We calculate the maximum atomic spin moments of 8 crystals of three elements with revPBE in GPAW and collect the values in the table below. We take the crystal structures from an earlier relaxation with PBE. The mean atomic mass does not come from the calculations. It follows from the formula.

| crystal | structure | max. spin moment of an atom (μB) | mean atomic mass (u) |
|---|---|---|---|
| Fe3Ru3S8 | R-3m | 1.971 | 52 |
| FeRh2Sb | I4/mmm | 2.872 | 96 |
| ZnFe2Co | P4/mmm | 2.571 | 59 |
| CrAgS2 | R3m | 2.735 | 56 |
| MnCo2Pd | P4mm | 3.411 | 70 |
| FeCoPt2 | F-43m | 2.999 | 126 |
| VCrTe3 | R-3 | 2.988 | 97 |
| Mn3AlC | Pm-3m | 1.342 | 41 |

The maximum atomic spin moment ranges from 1.342 μB for Mn3AlC to 3.411 μB for MnCo2Pd. In most pairs of crystals, the one with the larger maximum atomic spin moment also has the higher mean atomic mass. MnCo2Pd breaks the pattern relative to VCrTe3. Its maximum atomic spin moment is larger (3.411 μB against 2.988 μB), and still its mean atomic mass is lower (70 u against 97 u). We split the table: the 3 crystals that contain cobalt average 2.994 μB in maximum atomic spin moment, the others 2.382 μB.